The table below lists the density of states near the Fermi level and work function of 9 films that contain carbon, as calculated with PBE in VASP 6.6.1. Prior to these calculations, the crystal structures had been relaxed with PBEsol.

| crystal | crystal structure | film | DOS within 0.2 eV of the Fermi level (states/eV per atom) | work function (eV) |
|---|---|---|---|---|
| Ta10Si2C3S5(11-20) | – | 8 Å, Si at the surface | 0.52 | 4.55 |
| ZrTi2C3(001) | – | 13 Å, Zr at the surface | 0.20 | 3.56 |
| TiC(110) | rock salt | 4.6 Å | 0.50 | 4.01 |
| Si4GeC(11-20) | P3m1 | 5.5 Å | 0.30 | 4.84 |
| WSiC2(11-20) | P3m1 | 9.3 Å | 0.35 | 4.54 |
| ZrHf2C3(10-10) | P-3m1 | 8.5 Å | 0.64 | 3.86 |
| ZrTa2C3(10-10) | P-3m1 | 11.0 Å | 0.29 | 4.39 |
| CaCO(100) | – | 9 Å, C at the surface | 0.55 | 2.64 |
| SnGeSiC(11-20) | R3m | 11.2 Å | 0.17 | 4.35 |

Within this set of crystals, the density of states near the Fermi level gives no reliable indication of the work function. The density of states near the Fermi level ranges from 0.17 states/eV per atom for SnGeSiC(11-20) to 0.64 states/eV per atom for ZrHf2C3(10-10).